### Crystals of three elements: density, transverse speed of sound, volume per atom and estimated Vickers hardness

For 6 crystals of three elements we have calculated the density, transverse speed of sound, volume per atom and estimated Vickers hardness with HSE06, using VASP, and the results are collected in the following table.

| crystal | density (g/cm³) | transverse speed of sound (km/s) | volume per atom (Å³) | estimated Vickers hardness (GPa) |
|---|---|---|---|---|
| B2PN (P-4m2) | 3.222 | 8.5 | 8.582 | 35 |
| B2AsN (P-4m2) | 4.873 | 6.1 | 9.418 | 28 |
| B2AsP (P-4m2) | 4.230 | 6.1 | 12.514 | 24 |
| GaAlN2 (P3m1) | 4.780 | 5.1 | 10.831 | 19 |
| B2SbAs (P-4m2) | 5.783 | 4.4 | 15.670 | 17 |
| GaInP2 (P3m1) | 4.465 | 3.1 | 22.920 | 7 |

On the whole, the estimated Vickers hardness is higher where the transverse speed of sound is higher. This is a tendency, not a strict law.